Calculations with PBEsol in VASP were carried out for 13 crystals of space group R3m, and the resulting heat capacity at 300 K and elastic constant C33 are collected in the table.

| crystal | isobaric heat capacity at 300 K (J/(K·mol of atoms)) | C33 (GPa) |
|---|---|---|
| GaAlN2 | 16.6 | 414.3 |
| InAlN2 | 17.8 | 345.6 |
| KNbO3 | 20.1 | 240.0 |
| ZrTiC | 20.2 | 205.0 |
| Al3BAs4 | 21.5 | 177.4 |
| Al2AsP | 21.4 | 153.4 |
| In4SbAs2P | 23.7 | 99.4 |
| In2SbP | 23.7 | 98.5 |
| ZnHgTeSe | 24.3 | 88.8 |
| MgS | 22.0 | 85.2 |
| SnPbSeS | 25.4 | 82.6 |
| CdHgTeSe | 24.4 | 72.6 |
| HgCdTe2 | 24.5 | 68.2 |

Of all entries, GaAlN2 has the highest elastic constant C33, at 414.3 GPa, while HgCdTe2 has the lowest elastic constant C33, at 68.2 GPa. Where a crystal has a higher elastic constant C33 than another, its heat capacity at 300 K is in most cases lower. An exception is found for In4SbAs2P and MgS: In4SbAs2P has the higher elastic constant C33 of the two (99.4 GPa against 85.2 GPa), yet its heat capacity at 300 K is higher (23.7 J/(K·mol of atoms) against 22.0 J/(K·mol of atoms)). When only the 4 crystals that contain aluminium are considered, the mean elastic constant C33 is 272.7 GPa. The rest average 115.6 GPa.